In the table below are the degree of spin polarisation near the Fermi level and net spin moment per atom of 7 crystals that contain vanadium. These values were not taken from elsewhere but calculated by us with rSCAN in VASP. We took the crystal structures as relaxed earlier with PBE+D3(BJ). The mean atomic mass depends only on the formula, so it is not an outcome of the calculations.

\begin{tabular}{lrrrr}
\hline
crystal & structure & mean atomic mass (u) & degree of spin polarisation (\%) & net moment per atom (μB) \\
\hline
VTeBrCl & Imm2 & 73.5 & 87.82 & 0.460 \\
Hf2VTe3Se3 & P3m1 & 114.2 & 53.94 & 0.135 \\
Ti2VTe3Se3 & P3m1 & 85.2 & 36.12 & 0.127 \\
VPtS4 & P2/m & 62.4 & 65.69 & 0.188 \\
V2Se2S & P-3m1 & 58.4 & 100.00 & 0.800 \\
VSBrCl & Imm2 & 49.6 & 97.62 & 0.250 \\
VReSeS3 & P3m1 & 68.7 & 5.47 & 0.226 \\
\hline
\end{tabular}

As the net spin moment per atom becomes larger, the degree of spin polarisation near the Fermi level generally becomes higher as well, though a few crystals may depart from this pattern. This tendency does not hold everywhere. VReSeS3 has a larger net spin moment per atom than Hf2VTe3Se3 (0.226 μB against 0.135 μB), yet its degree of spin polarisation near the Fermi level of 5.47 % is lower than the 53.94 % of Hf2VTe3Se3.

On average, the degree of spin polarisation near the Fermi level is 48.88 % among the 4 crystals that contain selenium, compared with 83.71 % among the rest of the table. Among these crystals, V2Se2S has the highest degree of spin polarisation near the Fermi level, at 100.00 %, while VReSeS3 has the lowest, at 5.47 %.